For 14 films with (110) faces, band gap and surface energy were calculated with r2SCAN using GPAW 26.7.0 and are tabulated below.

```json
[
  {"crystal": "GeN2(110)", "crystal structure": "Pa-3", "film": "5.0 Å", "band gap (eV)": 0.000, "surface energy (J/m²)": 2.6},
  {"crystal": "TiAlCu2(110)", "crystal structure": "Heusler", "film": "6.3 Å", "band gap (eV)": 0.000, "surface energy (J/m²)": 1.9},
  {"crystal": "TiTaSi2Ge2(110)", "crystal structure": "F222", "film": "6.3 Å", "band gap (eV)": 0.000, "surface energy (J/m²)": 1.7},
  {"crystal": "YIr(110)", "crystal structure": "CsCl type", "film": "19.1 Å", "band gap (eV)": 0.000, "surface energy (J/m²)": 1.6},
  {"crystal": "Al3NiPtRh(110)", "crystal structure": "P4mm", "film": "8.3 Å", "band gap (eV)": 0.000, "surface energy (J/m²)": 1.6},
  {"crystal": "YAuSn(110)", "crystal structure": "half-Heusler", "film": "9.4 Å", "band gap (eV)": 0.000, "surface energy (J/m²)": 1.3},
  {"crystal": "BeSiAs2(110)", "crystal structure": "I-42d", "film": "11.3 Å", "band gap (eV)": 0.701, "surface energy (J/m²)": 1.0},
  {"crystal": "NiSi(110)", "crystal structure": "Pmmn", "film": "8.8 Å", "band gap (eV)": 0.000, "surface energy (J/m²)": 1.0},
  {"crystal": "CaSe(110)", "crystal structure": "rock salt", "film": "8.3 Å", "band gap (eV)": 2.497, "surface energy (J/m²)": 0.9},
  {"crystal": "SrCaOsH6(110)", "crystal structure": "F-43m", "film": "10.4 Å", "band gap (eV)": 2.312, "surface energy (J/m²)": 0.8},
  {"crystal": "SrS(110)", "crystal structure": "rock salt", "film": "4.2 Å", "band gap (eV)": 3.174, "surface energy (J/m²)": 0.8},
  {"crystal": "GaFe(110)", "crystal structure": "CsCl type", "film": "10.2 Å", "band gap (eV)": 0.000, "surface energy (J/m²)": 0.8},
  {"crystal": "Li2S(110)", "crystal structure": "antifluorite", "film": "6.0 Å", "band gap (eV)": 3.646, "surface energy (J/m²)": 0.6},
  {"crystal": "CdSe(110)", "crystal structure": "zinc blende", "film": "6.5 Å", "band gap (eV)": 1.849, "surface energy (J/m²)": 0.4}
]
```

Where the band gap is larger, the surface energy is mostly lower. BeSiAs2(110) is an exception: its band gap is larger than that of GaFe(110) (0.701 eV against 0.000 eV), yet its surface energy is higher (1.0 J/m² against 0.8 J/m²). The surface energy is highest for GeN2(110) (2.6 J/m²) and lowest for CdSe(110) (0.4 J/m²).